Minimum direct gaps for a set of crystals of space group P2_1/c

For 9 crystals of space group P2_1/c, the minimum direct gaps were calculated in GPAW at the PBEsol+D3(BJ) level and are listed below. Prior to the calculations, each structure was relaxed with HSE06+D3. The mean atomic mass is not a calculated result. It follows directly from the formula.

| crystal | mean atomic mass (u) | minimum direct gap (eV) |
|---|---|---|
| SiTe2 | 94 | 1.26 |
| AuCl3 | 76 | 1.37 |
| SnS2 | 61 | 1.88 |
| TeH3C4 | 22 | 2.19 |
| H3SeC4 | 16 | 2.57 |
| H3C4S | 10 | 2.79 |
| H3C4O | 8 | 3.03 |
| SiS2 | 31 | 3.32 |
| ZnH6C2 | 11 | 4.43 |

Minimum direct gap and mean atomic mass tend to move in opposite directions here, with some exceptions. Compare SiS2 with H3SeC4. The minimum direct gap of SiS2 is larger (3.32 eV against 2.57 eV), yet its mean atomic mass (31 u) is higher than that of H3SeC4 (16 u). At the top of the minimum direct gap range sits ZnH6C2 with 4.43 eV. At the bottom is SiTe2 with 1.26 eV.